In the table below are the density of states near the Fermi level and density of 16 crystals of space group P3m1. These values were not taken from elsewhere but calculated by us with LDA in SIESTA. The mean atomic mass depends only on the formula, so it is not an outcome of the calculations.

```
crystal,DOS within 0.2 eV of the Fermi level (states/eV per atom),density (g/cm³),mean atomic mass (u)
ZrSiGe2,0.7,4.45,66.14
ReWSe2S2,0.5,9.18,98.69
HfMoN,0.3,12.11,96.15
TaSbI,0.7,9.47,143.20
ZrWN,0.3,11.84,96.36
TaBiI,0.7,10.96,172.28
Si7C,0.1,2.50,26.08
GeSnPb2,0.4,7.39,151.44
Al2CuSnS5,0.3,4.15,44.06
TaMoN,0.6,12.92,96.97
In2Te3,0.4,5.69,122.49
AuSn2SbTe5,0.5,7.66,132.68
NbPI,1.1,6.34,83.59
ReMoSe3S,0.6,8.11,91.86
Si5C,0.1,2.57,25.41
Nb2SeS3,0.9,5.22,60.16
```

The density ranges from 2.50 g/cm³ for Si7C up to 12.92 g/cm³ for TaMoN. In most cases, the crystals whose density is higher are also those whose mean atomic mass is higher.

This tendency does not hold everywhere. HfMoN has a higher density than GeSnPb2 (12.11 g/cm³ against 7.39 g/cm³), yet its mean atomic mass of 96.15 u is lower than the 151.44 u of GeSnPb2. Although the atoms of GeSnPb2 are heavier, it is the less dense of the two because they take up more room, with a volume per atom of 34.0 Å³ against 13.2 Å³ for HfMoN. Since density is the mean atomic mass divided by the volume per atom, the larger volume accounts for the result. Taking the mean density separately, we obtain 12.29 g/cm³ for the 3 crystals that contain nitrogen and 6.44 g/cm³ for all others.